## Mean nearest-neighbour distance, transverse speed of sound, bulk modulus and formation energy for a set of crystals of space group Imm2

For 7 crystals of space group Imm2, the table gives the mean nearest-neighbour distance, transverse speed of sound, bulk modulus and formation energy. These are calculated values, obtained with LDA in SIESTA 5.4.2.

```
crystal,mean nearest-neighbour distance (Å),transverse speed of sound (km/s),bulk modulus (GPa),formation energy (eV/atom)
NiPtMo,2.600,3.000,308,-0.287
NbNiPt,2.652,2.580,267,-0.530
TaNbP2,2.501,3.623,221,-1.085
ZnCd2Hg2Se5,2.571,1.431,63,-0.401
Zn3Te2Se,2.506,2.057,56,-0.322
ZnCd2Hg2Te5,2.744,1.475,50,-0.202
Cd3Te2Se,2.671,1.580,50,-0.371
```

A mean bulk modulus of 52 GPa is found for the 3 crystals that contain tellurium, against 215 GPa for the remaining ones. Looking down the table, you will see that a higher bulk modulus mostly comes with a higher transverse speed of sound, although not in every case. A case that breaks the pattern is Cd3Te2Se. Its transverse speed of sound of 1.580 km/s is higher than the 1.431 km/s of ZnCd2Hg2Se5, and yet its bulk modulus, at 50 GPa, is lower than the 63 GPa of ZnCd2Hg2Se5.